## Computed values for crystals of space group Pmn2_1: density and net spin moment per atom

Calculated density and net spin moment per atom are given for 7 crystals of space group Pmn2_1. The calculations were done with PBEsol in VASP 6.6.1. The column of mean atomic mass comes from the formula, not from the calculations.

```
crystal     density (g/cm³)  net moment per atom (μB)  mean atomic mass (u)
MnHO2                  4.48                     0.985                  22.0
LaTi2AlO6              5.39                     0.200                  35.8
TiNb2MnP2              7.04                     0.291                  58.4
Co6NiPd                9.81                     1.379                  64.8
VCoAs2                 7.63                     0.424                  64.9
NbIr2MoSi2            12.16                     0.086                 104.9
Co2NiCuPt2            14.21                     0.833                 105.0
```

In most cases, a higher density goes with a higher mean atomic mass. Exceptions may occur. One exception is Co6NiPd compared with VCoAs2: Co6NiPd has the higher density of the two (9.81 g/cm³ against 7.63 g/cm³), yet its mean atomic mass is lower (64.8 u against 64.9 u).

Why is VCoAs2 less dense than Co6NiPd despite heavier atoms? The volume per atom is 14.122 Å³ for VCoAs2 and 10.978 Å³ for Co6NiPd. Density equals the mean atomic mass divided by this volume, so the larger volume of VCoAs2 explains the result. If only the 3 crystals that contain cobalt are taken, the mean density is 10.55 g/cm³. For the others, the mean is 7.27 g/cm³. The density ranges from 4.48 g/cm³ for MnHO2 to 14.21 g/cm³ for Co2NiCuPt2.